**Table of elastic constant C12, elastic constant C13 and Young's modulus for crystals that contain mercury**

This table covers 14 crystals that contain mercury. For each crystal it gives the elastic constant C12, elastic constant C13 and Young's modulus. The values come from calculations with SevenNet-l3i5, run in SevenNet 0.13.0.

```json
[
  {"crystal": "BaHgS2", "structure": "R-3m", "C12 (GPa)": 18.8, "C13 (GPa)": 24.34, "Young's modulus (GPa)": 8.5},
  {"crystal": "ZnHgAsBr", "structure": "P3m1", "C12 (GPa)": 21.0, "C13 (GPa)": 7.70, "Young's modulus (GPa)": 20.1},
  {"crystal": "Cd2HgSe2S", "structure": "I-4m2", "C12 (GPa)": 30.0, "C13 (GPa)": 41.67, "Young's modulus (GPa)": 38.6},
  {"crystal": "Hg6Sb3As", "structure": "R-3m", "C12 (GPa)": 31.6, "C13 (GPa)": 33.43, "Young's modulus (GPa)": 10.3},
  {"crystal": "MgZn2HgTe4", "structure": "I-42m", "C12 (GPa)": 32.6, "C13 (GPa)": 32.82, "Young's modulus (GPa)": 41.3},
  {"crystal": "CdHgTeS", "structure": "P3m1", "C12 (GPa)": 33.0, "C13 (GPa)": 26.02, "Young's modulus (GPa)": 28.7},
  {"crystal": "MgHg3Se2S2", "structure": "R3m", "C12 (GPa)": 35.4, "C13 (GPa)": 31.33, "Young's modulus (GPa)": 38.5},
  {"crystal": "Hg6Se5S", "structure": "R3", "C12 (GPa)": 38.0, "C13 (GPa)": 31.35, "Young's modulus (GPa)": 32.4},
  {"crystal": "ZnHgSe2", "structure": "P3m1", "C12 (GPa)": 38.2, "C13 (GPa)": 32.33, "Young's modulus (GPa)": 42.6},
  {"crystal": "Hg2SeS", "structure": "P3m1", "C12 (GPa)": 39.7, "C13 (GPa)": 32.82, "Young's modulus (GPa)": 33.9},
  {"crystal": "Hg3SeS2", "structure": "P3m1", "C12 (GPa)": 40.2, "C13 (GPa)": 34.16, "Young's modulus (GPa)": 35.6},
  {"crystal": "Be2Hg2SeS3", "structure": "P3m1", "C12 (GPa)": 42.2, "C13 (GPa)": 43.42, "Young's modulus (GPa)": 56.8},
  {"crystal": "Ca3HgO4", "structure": "P4/mmm", "C12 (GPa)": 64.7, "C13 (GPa)": 65.69, "Young's modulus (GPa)": 140.1},
  {"crystal": "MgHgO2", "structure": "P3m1", "C12 (GPa)": 74.0, "C13 (GPa)": 69.48, "Young's modulus (GPa)": 74.2}
]
```

The highest Young's modulus belongs to Ca3HgO4. The lowest Young's modulus belongs to BaHgS2. Crystals with a higher elastic constant C12 mostly have a higher Young's modulus as well. Hg6Se5S and Cd2HgSe2S go against this tendency. The elastic constant C12 of Hg6Se5S is higher, at 38.0 GPa against 30.0 GPa. Yet its Young's modulus is lower, at 32.4 GPa against 38.6 GPa.